## Crystals of four elements and their calculated mean nearest-neighbour distance, band gap, maximum zone-centre phonon frequency without LO shift and density

The following table holds 14 crystals of four elements. For each of them the mean nearest-neighbour distance, band gap, maximum zone-centre phonon frequency without LO shift and density were calculated with PBE, and the program used was VASP.

```
crystal     structure  mean nearest-neighbour distance (Å)  band gap (eV)  max. phonon at Γ, no LO shift (cm⁻¹)  density (g/cm³)
ZrPtRuSi2       I-4m2                                2.492          0.000                                 533.3            9.328
Mg2CuAsP         P3m1                                2.552          0.000                                 350.9            3.881
Li2MnCoP2       P-4m2                                2.353          0.000                                 413.1            3.902
CdHgTeS          P3m1                                2.654          0.000                                 239.4            6.225
CdHgTeS         P-4m2                                2.680          0.000                                 231.9            6.264
CuBiSeO        P4/nmm                                2.440          0.276                                 399.0            8.576
Cd4Te2SeS          Pm                                2.676          0.327                                 242.5            5.299
Cd5TeSe2S2      I-4m2                                2.654          0.420                                 252.8            5.142
LaBeSbO        P4/nmm                                2.465          0.504                                 461.7            5.929
ZnCdHgS3           Cm                                2.434          0.635                                 295.0            5.423
AlGaAg2O4       P-3m1                                2.017          0.993                                 695.7            6.548
Al2Ga3InN6      P-4m2                                1.960          1.373                                 748.5            5.319
CdMoSnO6         P312                                2.005          1.858                                 708.4            5.863
SrHf2PbO6      P4/mmm                                2.240          3.131                                 756.7            8.717
```

The 5 crystals that contain oxygen have a mean band gap of 1.352 eV, the others one of 0.306 eV. As a rule of thumb, a larger band gap goes with a smaller mean nearest-neighbour distance in this table, with some exceptions. Cd5TeSe2S2 and Li2MnCoP2 go against this. Although Cd5TeSe2S2 has the larger band gap of the two (0.420 eV and 0.000 eV), its mean nearest-neighbour distance of 2.654 Å is larger than the 2.353 Å of Li2MnCoP2.

The band gaps here come from PBE, which usually gives smaller values than measurement does. The volumes here come from PBE, which usually makes them slightly larger than measured. The densities are then slightly too low.